Here you will find 9 sulfur-doped crystals with their change in volume per atom, density of states near the Fermi level, distance to the site's neighbours and substitution energy, each value calculated using r2SCAN+D3(BJ) as implemented in the unnamed plane-wave code.

<table>
<tr><th>crystal</th><th>crystal structure</th><th>defect</th><th>change in volume (%)</th><th>DOS within 0.4 eV of the Fermi level (states/eV per atom)</th><th>mean distance to neighbours (Å)</th><th>substitution energy (eV)</th></tr>
<tr><td>VO2</td><td>P4_2/mnm</td><td>S-doped, cell of 24 atoms</td><td>12.138</td><td>0.24</td><td>2.33</td><td>3.58</td></tr>
<tr><td>CdSn5O6</td><td>Pmm2</td><td>S-doped, cell of 24 atoms</td><td>5.275</td><td>0.09</td><td>2.72</td><td>2.33</td></tr>
<tr><td>Ba2IrO4</td><td>I4/mmm</td><td>S-doped, cell of 35 atoms</td><td>2.938</td><td>0.47</td><td>2.32</td><td>2.01</td></tr>
<tr><td>HfC</td><td>rock salt</td><td>S-doped, cell of 54 atoms</td><td>1.394</td><td>0.13</td><td>2.46</td><td>−1.01</td></tr>
<tr><td>AlP</td><td>NiAs type</td><td>S-doped, cell of 48 atoms</td><td>0.088</td><td>0.08</td><td>2.56</td><td>−1.41</td></tr>
<tr><td>Pt5Te2Se8</td><td>C2/m</td><td>S-doped, cell of 30 atoms</td><td>−0.234</td><td>0.25</td><td>2.43</td><td>−0.07</td></tr>
<tr><td>Bi3Se4</td><td>R-3m</td><td>S-doped, cell of 28 atoms</td><td>−0.716</td><td>0.35</td><td>3.02</td><td>−0.08</td></tr>
<tr><td>TaSe2</td><td>R3m</td><td>S-doped, cell of 24 atoms</td><td>−0.841</td><td>0.49</td><td>2.44</td><td>−0.64</td></tr>
<tr><td>ZrHfTe2Se2</td><td>P2/m</td><td>S-doped, cell of 24 atoms</td><td>−1.223</td><td>0.12</td><td>2.54</td><td>−1.28</td></tr>
</table>

The highest substitution energy in the table belongs to S-doped VO2, at 3.58 eV. At the other end, S-doped AlP has the lowest substitution energy, at −1.41 eV. Crystals with a higher substitution energy tend to have a larger change in volume per atom as well, though the trend has exceptions. Compare S-doped TaSe2 with S-doped AlP. The substitution energy is −0.64 eV for S-doped TaSe2 and −1.41 eV for S-doped AlP, so S-doped TaSe2 has the higher substitution energy. Even so, its change in volume per atom is smaller: −0.841 % against 0.088 %. Among these crystals, 3 contain oxygen. Their mean substitution energy is 2.64 eV, while the rest have a mean substitution energy of −0.75 eV.

These are neutral defects. Any atom added or removed is taken from or given to the pure element.